# Computed distance to the site's neighbours and change in volume per atom, point defects in crystals that contain germanium

This table holds distance to the site's neighbours and change in volume per atom of 20 point defects in crystals that contain germanium, all worked out by calculation in VASP with PBEsol.

| crystal | crystal structure | defect | mean distance to neighbours (Å) | change in volume (%) |
|---|---|---|---|---|
| Si3Ge2SnN8 | Pm | 12.5% C | 1.85 | 3.001 |
| MgGeO3 | Cm | 16.7% Ga | 2.04 | 1.065 |
| Si5Ge2C3 | C2 | 6.67% Al | 2.04 | 0.372 |
| Zr3Ge3N8 | R3 | Sb-doped, cell of 28 atoms | 2.11 | 2.029 |
| TiGe3O8 | C2/m | 11.1% Bi | 2.15 | 4.417 |
| Si3Ge | R3m | Ga-doped, cell of 28 atoms | 2.38 | 0.070 |
| Si5Ge3 | P3m1 | Al-doped, cell of 32 atoms | 2.43 | 0.335 |
| Si5Ge | Imm2 | 10% As | 2.43 | 0.418 |
| Sr6SiGeO2 | Imm2 | 25% N | 2.51 | 1.198 |
| Cu2HgGeS4 | I-42m | 25% Cd | 2.52 | 6.787 |
| Zr3GeO8 | I-42m | P-doped, cell of 24 atoms | 2.52 | 8.426 |
| Si4Ge3Sn5 | P3m1 | Al-doped, cell of 36 atoms | 2.57 | 0.323 |
| Co4Si3Ge | R3 | 25% Pt | 2.63 | 8.315 |
| Ba2MgInGe2 | Pmm2 | Cd-doped, cell of 24 atoms | 2.64 | −0.219 |
| SiGe15 | P3m1 | 6.67% Bi | 2.76 | 5.550 |
| Ge11Sn5 | P3m1 | 20% Bi | 2.77 | 2.294 |
| GeTe | R3m | 12.5% Au, −1.6% biaxial strain in the (0001) plane | 2.91 | −2.384 |
| Ge4Te3S | Pm | 16.7% Bi | 2.99 | 0.667 |
| GeSnSb2Te3Se2 | Cm | 12.5% Pb | 3.05 | 0.038 |
| LaCrGe3 | P6_3/mmc | 25% Sr | 3.15 | 0.666 |

Knowing the change in volume per atom of a crystal in this table says little about its distance to the site's neighbours. The smallest distance to the site's neighbours is that of Si3Ge2SnN8 with 12.5% C, 1.85 Å. The largest is that of LaCrGe3 with 25% Sr, 3.15 Å.